# Calculated defect formation energy, density of states near the Fermi level, maximum shift of a host atom and outward shift of the neighbours for hafnium vacancies in crystals that contain carbon

The table below holds calculated values of defect formation energy, density of states near the Fermi level, maximum shift of a host atom and outward shift of the neighbours for 10 hafnium vacancies in crystals that contain carbon. All of them come from LDA runs in VASP 6.6.1.

| crystal | crystal structure | defect | defect formation energy (eV) | DOS within 0.4 eV of the Fermi level (states/eV per atom) | max. shift of a host atom (Å) | mean outward shift of neighbours (Å) |
|---|---|---|---|---|---|---|
| Hf2TiAlC4 | Pmmm | Hf vacancy, cell of 31 atoms | 9.342 | 0.35 | 0.07 | 0.060 |
| HfTiC2 | R-3m | Hf vacancy, cell of 27 atoms | 9.419 | 0.28 | 0.07 | 0.067 |
| HfNbCN | R3m | Hf vacancy, cell of 27 atoms | 4.755 | 0.26 | 0.15 | 0.068 |
| Hf5CN4 | R-3m | Hf vacancy (site 3 of 3), cell of 29 atoms | 3.108 | 0.24 | 0.07 | 0.072 |
| Hf3TiC4 | R-3m | Hf vacancy (site 1 of 2), cell of 31 atoms | 9.980 | 0.29 | 0.08 | 0.074 |
| HfTi2CN2 | P-3m1 | Hf vacancy, cell of 23 atoms | 4.125 | 0.21 | 0.08 | 0.081 |
| HfMoCN | P3m1 | Hf vacancy, cell of 35 atoms | 3.340 | 0.31 | 0.10 | 0.082 |
| HfC | rock salt | Hf vacancy, cell of 31 atoms | 9.716 | 0.25 | 0.09 | 0.091 |
| ZrHf2CN2 | Imm2 | Hf vacancy (site 2 of 2), −1% biaxial strain in the (001) plane, cell of 29 atoms | 4.956 | 0.21 | 0.13 | 0.109 |
| ZrHfCN | P3m1 | Hf vacancy, cell of 35 atoms | 7.027 | 0.32 | 0.15 | 0.118 |

Crystals with a larger maximum shift of a host atom mostly have a larger outward shift of the neighbours as well. The Hf vacancy in HfNbCN breaks the pattern relative to the Hf vacancy in HfC. Its maximum shift of a host atom is larger (0.15 Å against 0.09 Å), and still its outward shift of the neighbours is smaller (0.068 Å against 0.091 Å). We split the table: the 4 crystals that contain titanium average 0.071 Å in outward shift of the neighbours, the others 0.090 Å.

We treat the defects as neutral and take the pure elements as the source and sink of exchanged atoms.